Calculated formation energies for crystals of space group Pm-3m that contain antimony

PBE calculations in VASP 6.6.1 gave the formation energies listed here for 8 crystals of space group Pm-3m that contain antimony. The mean atomic mass follows from the formula alone and was not calculated.

| crystal | mean atomic mass (u) | formation energy (eV/atom) |
|---|---|---|
| La4SbAs3 | 112.77 | −1.4629 |
| La4SbP3 | 96.29 | −1.4404 |
| La4Bi3Sb | 163.04 | −1.1191 |
| Y4Bi3Sb | 138.04 | −0.9810 |
| Y3SbC | 80.10 | −0.6914 |
| Cs12BiSb3 | 135.57 | −0.3376 |
| Cs12Bi3Sb | 146.48 | −0.3297 |
| MnPd2Sb | 97.38 | −0.2633 |

In this table, mean atomic mass and formation energy show no clear relation. The mean atomic mass of La4SbP3 and of MnPd2Sb is almost equal, 96.29 u and 97.38 u, yet the formation energy differs clearly, −1.4404 eV/atom against −0.2633 eV/atom.

The 3 crystals that contain lanthanum have a mean formation energy of −1.3408 eV/atom, the others one of −0.5206 eV/atom. MnPd2Sb tops the table in formation energy with −0.2633 eV/atom, while La4SbAs3 is at the bottom with −1.4629 eV/atom.